**Table of distance to the site's neighbours, maximum gap near the Fermi level and change in volume per atom for point defects in crystals that contain zirconium**

I ran rev-vdW-DF2 calculations in VASP 6.6.1 for 11 point defects in crystals that contain zirconium, and the table collects their distance to the site's neighbours, maximum gap near the Fermi level and change in volume per atom.

```json
[
  {"crystal": "ZrSnSeS3", "crystal structure": "P3m1", "defect": "I-doped, cell of 24 atoms", "mean distance to neighbours (Å)": 2.96, "max. gap near the Fermi level (eV)": 0.476, "change in volume (%)": 1.51},
  {"crystal": "ZrHfS4", "crystal structure": "P-3m1", "defect": "I-doped, cell of 24 atoms", "mean distance to neighbours (Å)": 2.95, "max. gap near the Fermi level (eV)": 0.797, "change in volume (%)": 3.29},
  {"crystal": "ZrHfSe4", "crystal structure": "P-3m1", "defect": "6.25% Br, +1.5% biaxial strain in the (0001) plane", "mean distance to neighbours (Å)": 2.82, "max. gap near the Fermi level (eV)": 0.312, "change in volume (%)": 0.46},
  {"crystal": "Zr2Se3S", "crystal structure": "P3m1", "defect": "Br-doped, cell of 24 atoms", "mean distance to neighbours (Å)": 2.80, "max. gap near the Fermi level (eV)": 0.274, "change in volume (%)": -0.11},
  {"crystal": "ZrSe2", "crystal structure": "CdI2 type", "defect": "Te-doped, cell of 27 atoms", "mean distance to neighbours (Å)": 2.79, "max. gap near the Fermi level (eV)": 0.345, "change in volume (%)": 1.35},
  {"crystal": "Zr2HfS6", "crystal structure": "P-3m1", "defect": "Bi-doped, cell of 36 atoms", "mean distance to neighbours (Å)": 2.70, "max. gap near the Fermi level (eV)": 0.706, "change in volume (%)": 1.44},
  {"crystal": "ZrHf4S10", "crystal structure": "C2/m", "defect": "5% As", "mean distance to neighbours (Å)": 2.69, "max. gap near the Fermi level (eV)": 0.465, "change in volume (%)": -0.58},
  {"crystal": "ZrHf3Se5S3", "crystal structure": "Cm", "defect": "Cl-doped, cell of 24 atoms", "mean distance to neighbours (Å)": 2.66, "max. gap near the Fermi level (eV)": 0.406, "change in volume (%)": -0.99},
  {"crystal": "ZrSnSe2S2", "crystal structure": "P3m1", "defect": "In-doped, cell of 36 atoms", "mean distance to neighbours (Å)": 2.65, "max. gap near the Fermi level (eV)": 0.324, "change in volume (%)": -1.51},
  {"crystal": "ZrSnSe3S", "crystal structure": "P3m1", "defect": "Al-doped, cell of 24 atoms", "mean distance to neighbours (Å)": 2.60, "max. gap near the Fermi level (eV)": 0.207, "change in volume (%)": -2.12},
  {"crystal": "ZrHf3Se8", "crystal structure": "P2/m", "defect": "S-doped, cell of 24 atoms", "mean distance to neighbours (Å)": 2.54, "max. gap near the Fermi level (eV)": 0.318, "change in volume (%)": -0.66}
]
```

The largest maximum gap near the Fermi level in the table belongs to I-doped ZrHfS4 (0.797 eV), the smallest to Al-doped ZrSnSe3S (0.207 eV). Where the change in volume per atom is larger, the maximum gap near the Fermi level is usually larger too. ZrHfSe4 with 6.25% Br does not fit the trend. Compared with Cl-doped ZrHf3Se5S3, its change in volume per atom is larger (0.46 % against -0.99 %), while its maximum gap near the Fermi level is smaller (0.312 eV against 0.406 eV). Of the entries, 8 contain selenium. Their mean maximum gap near the Fermi level is 0.333 eV, while the other crystals come to 0.656 eV.